I calculated the band gap and volume per atom of 8 crystals that contain tin with r2SCAN. The program used was GPAW. The results are collected in the table.

```
crystal                band gap (eV)  volume per atom (Å³)
Mg2SiSnO6 (Cm)                   2.9                  11.6
Ba2TiSnO6 (Fm-3m)                3.4                  13.5
Sn2Bi2O7 (Fd-3m)                 3.1                  13.6
SnPbBiSbCl2O4 (Amm2)             2.5                  19.2
TiPtSn (half-Heusler)            1.0                  19.8
CoCu2SnSe4 (I-42m)               0.0                  22.7
Cu2HgSnSe4 (I-42m)               0.0                  24.8
Sn2PbTe2Se (P3m1)                0.4                  31.4
```

When the band gap is larger, the volume per atom is usually smaller. The trend does not hold for Sn2PbTe2Se and CoCu2SnSe4. Sn2PbTe2Se has a band gap of 0.4 eV, while CoCu2SnSe4 has 0.0 eV. However, Sn2PbTe2Se has a volume per atom of 31.4 Å³, which is larger than the 22.7 Å³ of CoCu2SnSe4.